Table of volume per atom, lattice thermal conductivity at 300 K and electronic permittivity for crystals that contain magnesium

The table lists the volume per atom, lattice thermal conductivity at 300 K and electronic permittivity of 6 crystals that contain magnesium, all calculated with PBEsol in VASP.

| crystal | structure | volume per atom (Å³) | lattice thermal conductivity at 300 K (W/(m K)) | electronic relative permittivity |
|---|---|---|---|---|
| MgTiO3 | R-3 | 10.20 | 11.1 | 4.744 |
| SrMg2Sb2 | P-3m1 | 29.71 | 6.4 | 10.249 |
| MgZn5Te6 | Pmm2 | 28.82 | 12.0 | 8.488 |
| MgZn3S4 | P-43m | 20.02 | 20.5 | 5.528 |
| Mg2ZnS3 | P-3m1 | 16.85 | 2.3 | 6.599 |
| MgIn2S4 | spinel | 22.23 | 6.1 | 6.301 |

Of all entries, SrMg2Sb2 shows the largest volume per atom (29.71 Å³), while MgTiO3 shows the smallest volume per atom (10.20 Å³). The electronic permittivity and the volume per atom mostly go up together in this table. Mg2ZnS3 and MgZn3S4 break the tendency. The electronic permittivity is higher for Mg2ZnS3 (6.599, against 5.528), while the volume per atom is smaller for Mg2ZnS3 (16.85 Å³, against 20.02 Å³).